I've put the Young's modulus and Debye temperature of 11 crystals of space group Cm into the table below. The figures come from PET-OMat-S calculations run in UPET 0.3.1. The mean atomic mass isn't a calculated result, of course: it follows directly from the formula. Bear in mind that these calculations say nothing about whether every one of these crystals can be made. Some are known only as predictions.

| crystal | Young's modulus (GPa) | mean atomic mass (u) | elastic Debye temperature (K) |
|---|---|---|---|
| AlB4P5 | 243 | 23 | 838.95 |
| Y2Sc2AlInN6 | 254 | 41 | 619.47 |
| LiCrSeS | 78 | 42 | 351.39 |
| AlGa3In2N6 | 219 | 46 | 541.39 |
| Al5SbAs3P | 97 | 51 | 378.28 |
| AlGa2As2N | 125 | 55 | 398.92 |
| TaNb3VN5 | 528 | 58 | 729.66 |
| CuRh | 172 | 83 | 350.19 |
| NiPt6IrSi8 | 187 | 103 | 336.09 |
| SnPb5Se3S3 | 54 | 124 | 184.29 |
| TaNbSb2 | 159 | 129 | 296.33 |

The table suggests that the Young's modulus tends to be higher in crystals whose Debye temperature is higher, at least as a rule. The trend breaks down for LiCrSeS and TaNbSb2. Although LiCrSeS has the higher Debye temperature of the two (351.39 K and 296.33 K), its Young's modulus is lower than that of TaNbSb2 (78 GPa and 159 GPa).

There's a further case with Al5SbAs3P and NiPt6IrSi8. Of the two, Al5SbAs3P has the higher Debye temperature, 378.28 K compared with 336.09 K, but its Young's modulus of 97 GPa is lower than the 187 GPa of NiPt6IrSi8. Of all the crystals here, TaNb3VN5 has the highest Young's modulus (528 GPa) and SnPb5Se3S3 the lowest (54 GPa). Split the table into the 4 crystals that contain nitrogen and the rest, and the mean Young's modulus is 282 GPa in the first group and 141 GPa in the second.